Calculated values of the maximum gap near the Fermi level and maximum shift of a host atom follow for 7 tellurium vacancies in crystals that contain sulfur. The method is PBE, and the program is GPAW.

| crystal | crystal structure | defect | max. gap near the Fermi level (eV) | max. shift of a host atom (Å) |
|---|---|---|---|---|
| Ge5Te4S | Cm | Te vacancy (site 4 of 4), cell of 29 atoms | 0.26 | 0.826 |
| Ge7Te4SeS2 | Cm | Te vacancy (site 4 of 4), cell of 41 atoms | 0.34 | 1.004 |
| Ge2TeS | Pm | Te vacancy, +0.8% biaxial strain in the (001) plane, cell of 31 atoms | 0.42 | 0.567 |
| Cd5HgTe3S3 | Pm | Te vacancy (site 2 of 3), cell of 23 atoms | 0.45 | 0.802 |
| HfTeS | – | Te vacancy, sheet, cell of 35 atoms | 0.59 | 0.367 |
| Cd8Te6SeS | Pmm2 | Te vacancy (site 1 of 3), cell of 31 atoms | 0.72 | 1.116 |
| Zn2TeS | P-4m2 | Te vacancy, cell of 31 atoms | 1.27 | 0.802 |

The maximum gap near the Fermi level ranges from 0.26 eV for the Te vacancy in Ge5Te4S to 1.27 eV for the Te vacancy in Zn2TeS. No clear connection between the maximum shift of a host atom and the maximum gap near the Fermi level can be seen here.